Crystals of space group I-4 that contain selenium: longitudinal speed of sound and elastic constant C33

The values in the following table, the longitudinal speed of sound and elastic constant C33 of 11 crystals of space group I-4 that contain selenium, were obtained from PET-OMat-S calculations in UPET 0.3.1.

| crystal | longitudinal speed of sound (km/s) | C33 (GPa) |
|---|---|---|
| GaCuHg2Se4 | 3.4 | 63 |
| CdCuAgSiSe4 | 3.9 | 68 |
| MnCuAgSnSe4 | 3.6 | 62 |
| ZnCu2SiSe4 | 4.5 | 87 |
| VGaCu2Se4 | 4.1 | 80 |
| BeAg2SnSe4 | 3.7 | 59 |
| ScGaCu2Se4 | 4.1 | 78 |
| InAg2BSe4 | 3.7 | 67 |
| MgZnCd2Se4 | 3.9 | 62 |
| Al4SeC2S | 7.9 | 157 |
| Ga2HgSe4 | 3.1 | 47 |

- On the whole, the elastic constant C33 is higher where the longitudinal speed of sound is higher, although the rule is not strict.
- One exception is BeAg2SnSe4, which has a higher longitudinal speed of sound than GaCuHg2Se4 (3.7 km/s against 3.4 km/s) but a lower elastic constant C33 (59 GPa against 63 GPa).
- Of the crystals in the table, Al4SeC2S has the highest elastic constant C33, at 157 GPa, while Ga2HgSe4 has the lowest, at 47 GPa.